Results for crystals that contain gallium: c-axis phonon-limited resistivity at 300 K, c-axis Drude plasma energy, shear modulus and elastic constant C11

The table below gives the c-axis phonon-limited resistivity at 300 K, c-axis Drude plasma energy, shear modulus and elastic constant C11 of 9 crystals that contain gallium. All values were calculated with PBEsol in the unnamed plane-wave code.

```
crystal    structure  c-axis phonon-limited resistivity at 300 K (μΩ cm)  c-axis Drude plasma energy (eV)  shear modulus (GPa)  C11 (GPa)
TiGa2Ag       P4/mmm                                               10.79                              5.3                 56.2      179.4
NbGaCo2       P4/mmm                                               14.30                              5.2                 90.7      319.2
AlGaIr2       P4/mmm                                                9.63                              4.4                 67.2      291.0
LaGa3Pt         I4mm                                               35.19                              4.1                 38.3      140.5
Sc2ZnGa       P4/mmm                                               22.99                              3.8                 48.1      174.7
BaMgGa3        I-4m2                                               44.15                              3.3                 33.1       77.4
Hf2GaC          R-3m                                               41.76                              2.8                 97.4      315.1
BaAlGa         P-6m2                                              236.29                              1.8                 25.7       82.9
Ga2InAsN2       P3m1                                               86.36                              1.3                 45.4      170.4
```

On the whole, a higher elastic constant C11 goes together with a higher shear modulus in this table. Compare NbGaCo2 with Hf2GaC. The elastic constant C11 of NbGaCo2 is higher (319.2 GPa against 315.1 GPa), while its shear modulus is lower (90.7 GPa against 97.4 GPa), contrary to the tendency. Of the crystals in the table, NbGaCo2 has the highest elastic constant C11 (319.2 GPa) and BaMgGa3 the lowest (77.4 GPa).